**Properties of crystals that contain gold: band gaps**

In the following table, 8 crystals that contain gold are compared by their band gaps, as calculated with r2SCAN in the unnamed code. For the relaxation of the structures, which was done first, r2SCAN+D3(BJ) was used. The mean atomic mass is not a calculated result but follows directly from the chemical formula.

| crystal | mean atomic mass (u) | band gap (eV) |
|---|---|---|
| AlAuF4 (Cmmm) | 50 | 0.92 |
| ScAuF4 (Cmmm) | 53 | 1.21 |
| GaAuF4 (Cmmm) | 57 | 0.65 |
| InAuF4 (Cmmm) | 65 | 0.30 |
| ScAuO2 (P4/mmm) | 68 | 0.00 |
| GaAuO2 (P4/mmm) | 75 | 0.00 |
| InAuO2 (P4/mmm) | 86 | 0.00 |
| AlGa2Au3Se3S3 (Cm) | 91 | 0.00 |

- For the series AlAuF4 0.92 eV, GaAuF4 0.65 eV, InAuF4 0.30 eV, whose members differ only in one element taken from successive periods of the same group, the band gap decreases at every step.
- Across the table, the band gap is usually smaller where the mean atomic mass is higher.
- The tendency does not hold for ScAuF4 and AlAuF4: ScAuF4 has the higher mean atomic mass of the two, 53 u against 50 u, but its band gap, 1.21 eV, is larger than that of AlAuF4, 0.92 eV.
- For the 4 crystals that contain fluorine, the mean band gap comes to 0.77 eV, whereas the other crystals average 0.00 eV.